### The mean nearest-neighbour distance, work function and surface energy of films with (110) faces

The values in the table come from r2SCAN calculations in the unnamed code and give the mean nearest-neighbour distance, work function and surface energy of 9 films with (110) faces.

```
crystal          crystal structure    film  mean nearest-neighbour distance (Å)  work function (eV)  surface energy (J/m²)
GaIn(110)                CsCl type  15.0 Å                                3.002                4.11                  0.315
Sn(110)                        fcc   3.4 Å                                3.162                4.17                  0.409
In(110)                     I4/mmm   4.9 Å                                3.312                4.19                  0.464
Li2PtSb(110)                 F-43m  18.0 Å                                2.654                4.06                  0.702
Hf2AlPt2Sb(110)              I-42d   4.4 Å                                2.579                4.15                  1.835
Ti(110)                        fcc   5.7 Å                                2.719                3.28                  2.035
TaC(110)               zinc blende   5.1 Å                                2.029                3.97                  2.357
GeN2(110)                     Pa-3   9.9 Å                                1.589                5.12                  2.708
VCoSi(110)            half-Heusler   5.7 Å                                2.257                4.50                  2.957
```

In most cases, a crystal with a higher surface energy has a smaller mean nearest-neighbour distance. The tendency does not hold for In(110) and GaIn(110). With 0.464 J/m² against 0.315 J/m², In(110) has the higher surface energy, yet its mean nearest-neighbour distance is larger: 3.312 Å against 3.002 Å. In(110) has the largest mean nearest-neighbour distance in the table, 3.312 Å, and GeN2(110) has the smallest, 1.589 Å.